The table lists the density and volume per atom of 12 crystals of two elements, all calculated with PBE in VASP.

```
crystal             density (g/cm³)  volume per atom (Å³)
Zn2Br3 (P4/mbm)               3.973                 30.97
Sc3Hf (I4/mmm)                5.496                 23.67
Zr5Cl (P-6m2)                 6.204                 21.93
CuSi3 (I4/mmm)                4.402                 13.94
Nb2Cl3 (R-3c)                 4.715                 20.58
Ti4C (Pm-3m)                  4.475                 15.10
Ti3Br (Fm-3m)                 5.324                 17.43
AuSi3 (Fm-3m)                 7.132                 16.37
MoP3 (Fm-3m)                  5.753                 13.63
Ni4Si7 (P-43m)                4.622                 14.09
AlNi5 (C2/m)                  7.773                 11.41
RuSb3 (Cu3Au type)            8.536                 22.68
```

Across the table, the volume per atom and the density appear unrelated. The density follows from two quantities, the mean atomic mass and the volume per atom. Dividing the first, in u, by the second, in Å³, and multiplying by 1.6605 yields g/cm³. Zn2Br3 has the largest volume per atom in the table, 30.97 Å³, and AlNi5 the smallest, 11.41 Å³.